The table lists the gap between filled and empty levels and maximum shift of a host atom of 17 point defects in crystals that contain hydrogen, calculated with PBEsol in Quantum ESPRESSO.

| crystal | crystal structure | defect | gap between filled and empty levels (eV) | max. shift of a host atom (Å) |
|---|---|---|---|---|
| KMgH3 | cubic perovskite | H vacancy, cell of 39 atoms | 0.23 | 0.04 |
| CsRbH2 | Cmmm | Cs-on-Rb antisite, +1.2% biaxial strain in the (110) plane, cell of 32 atoms | 2.33 | 0.05 |
| YHSe | P-6m2 | Y vacancy, cell of 23 atoms | 0.00 | 0.05 |
| CsRb3H4 | Pm-3m | Cs-on-Rb antisite, cell of 32 atoms | 2.13 | 0.08 |
| RbH | rock salt | H vacancy, cell of 31 atoms | 0.35 | 0.11 |
| Ca2HN | P-3m1 | N vacancy, cell of 35 atoms | 0.00 | 0.12 |
| CsHF2 | I4/mcm | H vacancy, cell of 31 atoms | 1.57 | 0.16 |
| LaYH6O6 | P-6 | H vacancy (site 2 of 2), cell of 27 atoms | 0.00 | 0.17 |
| Mg3CdH5F3 | Amm2 | H vacancy (site 2 of 2), cell of 23 atoms | 0.08 | 0.17 |
| KHF2 | I4/mcm | K vacancy, cell of 31 atoms | 0.00 | 0.25 |
| Mg3H2Cl4 | I4/mmm | Mg vacancy (4-fold site), cell of 35 atoms | 0.00 | 0.43 |
| LiH2N | I-4 | H vacancy (site 1 of 2), cell of 31 atoms | 0.58 | 0.49 |
| KH | rock salt | K interstitial, cell of 33 atoms | 0.00 | 0.58 |
| FeH2SO5 | C2/c | O vacancy (next to 2 H), cell of 35 atoms | 0.02 | 0.81 |
| CsP2H5O8 | P-1 | O vacancy (site 7 of 8), cell of 31 atoms | 5.52 | 1.14 |
| NaHO | Pbcm | Li interstitial, cell of 25 atoms | 0.00 | 1.41 |
| LiHS | Pmc2_1 | S vacancy (site 2 of 2), cell of 23 atoms | 3.44 | 1.58 |

Across these crystals, gap between filled and empty levels and maximum shift of a host atom do not follow each other in any clear way.